The table lists 8 crystals that contain sulfur together with their volume per atom, band gap and effective hole mass, as calculated with vdW-DF-cx in VASP. Unlike the other columns, the mean atomic mass comes straight from the formula rather than from the calculations.

\begin{tabular}{lrrrrr}
\hline
crystal & structure & mean atomic mass (u) & volume per atom (Å³) & band gap (eV) & hole mass (mₑ) \\
\hline
MgS & wurtzite & 28.2 & 22.718 & 3.43 & 0.67 \\
Na2Se2S & Cmc2\_1 & 47.2 & 23.467 & 0.64 & 0.40 \\
ZnS & wurtzite & 48.7 & 19.493 & 2.15 & 0.43 \\
Al4TeSe2S & P3m1 & 53.2 & 25.425 & 0.59 & 0.31 \\
GaInS2 & P6\_3mc & 62.2 & 23.714 & 1.06 & 0.32 \\
CdS & wurtzite & 72.2 & 25.139 & 1.09 & 0.32 \\
Ga4TeSe2S & P3m1 & 74.6 & 24.997 & 0.54 & 0.26 \\
PbS & P6\_3/mmc & 119.6 & 31.663 & 1.35 & 0.27 \\
\hline
\end{tabular}

Of the crystals in the table, MgS has the largest effective hole mass, at 0.67 mₑ, and Ga4TeSe2S the smallest, at 0.26 mₑ. As a rough rule here, the larger the effective hole mass, the lower the mean atomic mass. Compare CdS with Al4TeSe2S. The effective hole mass is larger for CdS (0.32 mₑ against 0.31 mₑ), but the mean atomic mass of CdS is higher (72.2 u against 53.2 u).